# Computed minimum direct gap and effective hole mass for crystals of space group F-43m

We calculate the minimum direct gap and effective hole mass of 6 crystals of space group F-43m with PBEsol, using Quantum ESPRESSO, and collect the values in the table below. The mean atomic mass in the table follows from the formula and is not a calculated result.

| crystal | mean atomic mass (u) | minimum direct gap (eV) | hole mass (mₑ) |
|---|---|---|---|
| MgZnAl4Te8 | 87 | 0.789 | 0.410 |
| ZrHfSnPbO6 | 69 | 1.981 | 0.420 |
| HfTiSnPbO6 | 65 | 2.032 | 0.401 |
| ZrAl2Ru | 62 | 0.298 | 0.446 |
| TiAl2Ru | 51 | 0.482 | 0.611 |
| Li5SbO | 25 | 0.818 | 0.261 |

The largest effective hole mass belongs to TiAl2Ru (0.611 mₑ), the smallest to Li5SbO (0.261 mₑ). Ranking the crystals by effective hole mass and by minimum direct gap gives broadly opposite orders, with a larger effective hole mass usually meaning a smaller minimum direct gap. Counter to this tendency, the minimum direct gap of ZrHfSnPbO6 (1.981 eV) is larger than that of MgZnAl4Te8 (0.789 eV), even though the effective hole mass of ZrHfSnPbO6 is larger (0.420 mₑ vs 0.410 mₑ). Among the 3 crystals that contain oxygen, the mean effective hole mass is 0.361 mₑ, against 0.489 mₑ for all other entries.